**Density of states near the Fermi level, defect formation energy and maximum shift of a host atom calculated for silicon interstitials**

For 9 silicon interstitials, the density of states near the Fermi level, defect formation energy and maximum shift of a host atom were computed at the r2SCAN level with the unnamed code. The results are collected in the table.

| crystal | crystal structure | defect | DOS within 0.4 eV of the Fermi level (states/eV per atom) | defect formation energy (eV) | max. shift of a host atom (Å) |
|---|---|---|---|---|---|
| SrAg2Si2 | I4/mmm | Si interstitial, cell of 26 atoms | 0.235 | 2.9 | 2.160 |
| SiGe2Sn | Pm | Si interstitial, cell of 25 atoms | 0.124 | 3.2 | 2.117 |
| Co4NiSi10 | C2/m | Si interstitial, cell of 46 atoms | 0.204 | 2.8 | 2.057 |
| Co2NiSi6 | I4/mmm | Si interstitial, cell of 46 atoms | 0.177 | 3.0 | 1.970 |
| BaSi2 | CdI2 type | Si interstitial, cell of 55 atoms | 0.321 | 2.9 | 0.694 |
| SnGeSiC | Pm | Si interstitial, cell of 25 atoms | 0.203 | 4.4 | 0.498 |
| Zr2HfTiSi4 | Pm | Si interstitial, cell of 33 atoms | 0.334 | 4.1 | 0.431 |
| Ti2CoNiSi8 | Cmmm | Si interstitial, cell of 25 atoms | 0.302 | 0.4 | 0.067 |
| Ni2Si | antifluorite | Si interstitial, cell of 25 atoms | 0.566 | 1.1 | 0.042 |

The maximum shift of a host atom ranges from 0.042 Å for the Si interstitial in Ni2Si to 2.160 Å for the Si interstitial in SrAg2Si2. Where the density of states near the Fermi level is higher, the maximum shift of a host atom is, as a rule, smaller.

This tendency is not followed by the Si interstitial in SrAg2Si2 and the Si interstitial in Co2NiSi6. Although the Si interstitial in SrAg2Si2 has the higher density of states near the Fermi level (0.235 states/eV per atom against 0.177 states/eV per atom), its maximum shift of a host atom is larger (2.160 Å against 1.970 Å). The maximum shift of a host atom is 2.057 Å for the Si interstitial in Co4NiSi10 and 0.498 Å for the Si interstitial in SnGeSiC, a clear difference, even though the density of states near the Fermi level is almost the same (0.204 states/eV per atom and 0.203 states/eV per atom).